**Crystals of three elements: maximum zone-centre phonon frequency without LO shift and volume per atom**

We calculated the maximum zone-centre phonon frequency without LO shift and volume per atom of 15 crystals of three elements with PET-OMat-S+D3(BJ), using UPET, and the results are listed below. We list the mean atomic mass for reference. It is obtained from the formula alone.

| crystal | max. phonon at Γ, no LO shift (cm⁻¹) | mean atomic mass (u) | volume per atom (Å³) |
|---|---|---|---|
| Ga3Se3N (P-62m) | 736.4 | 66 | 27.489 |
| InAgO2 (R-3m) | 583.2 | 64 | 14.990 |
| VCoSi (half-Heusler) | 373.9 | 46 | 12.854 |
| Sn4Se3S5 (P3m1) | 337.1 | 73 | 23.829 |
| Ga2SeS (P6_3mc) | 331.0 | 63 | 23.043 |
| HgSnS3 (R-3) | 321.7 | 83 | 22.645 |
| InAgCl4 (C2/m) | 280.2 | 61 | 25.121 |
| Mg3PbSe4 (P-43m) | 279.6 | 74 | 28.983 |
| SbAsSe3 (Pnma) | 238.3 | 87 | 25.069 |
| Zn5Te3Se2 (I-4m2) | 221.5 | 87 | 25.932 |
| LaYSe3 (Pnma) | 211.1 | 93 | 27.491 |
| YNiBi (half-Heusler) | 188.5 | 119 | 21.855 |
| ZnPbTe2 (P3m1) | 185.1 | 132 | 35.586 |
| In5BiSb4 (R3m) | 174.9 | 127 | 35.789 |
| HgPb3Se4 (Pm) | 160.2 | 142 | 33.773 |

Ga3Se3N comes out on top in maximum zone-centre phonon frequency without LO shift, at 736.4 cm⁻¹, while HgPb3Se4 sits at the bottom with 160.2 cm⁻¹. On the whole, a higher mean atomic mass goes with a lower maximum zone-centre phonon frequency without LO shift in this table. Expect some exceptions. Not every pair follows this. For Ga3Se3N the mean atomic mass is 66 u and the maximum zone-centre phonon frequency without LO shift is 736.4 cm⁻¹. For InAgCl4 they are 61 u and 280.2 cm⁻¹. So the higher mean atomic mass here comes with the higher maximum zone-centre phonon frequency without LO shift.